# Calculated elastic constant C11, elastic constant C13 and Poisson's ratio of crystals that contain manganese

The table lists the elastic constant C11, elastic constant C13 and Poisson's ratio of 7 crystals that contain manganese, calculated with PET-OMat-S in UPET.

| crystal | structure | C11 (GPa) | C13 (GPa) | Poisson's ratio |
|---|---|---|---|---|
| Mn2PI | P-6m2 | 52.80 | -6 | 0.195 |
| MnW | P4/mmm | 251.48 | 227 | 0.412 |
| MnFe7CoNi5 | P4mm | 291.05 | 113 | 0.260 |
| Mn6PtIrN2 | P4/mmm | 153.59 | 48 | 0.229 |
| Mn3ZnF8 | P-42m | 141.11 | 60 | 0.392 |
| NbMnBi2 | P-3m1 | 63.91 | 51 | 0.309 |
| MnPdSi | P-62m | 188.89 | 116 | 0.344 |

Where the elastic constant C13 is higher, the Poisson's ratio is mostly higher too. The tendency does not hold for MnFe7CoNi5 and Mn3ZnF8. Although MnFe7CoNi5 has the higher elastic constant C13 of the two (113 GPa, 60 GPa), its Poisson's ratio of 0.260 is lower than the 0.392 of Mn3ZnF8. The Poisson's ratio ranges from 0.195 for Mn2PI to 0.412 for MnW.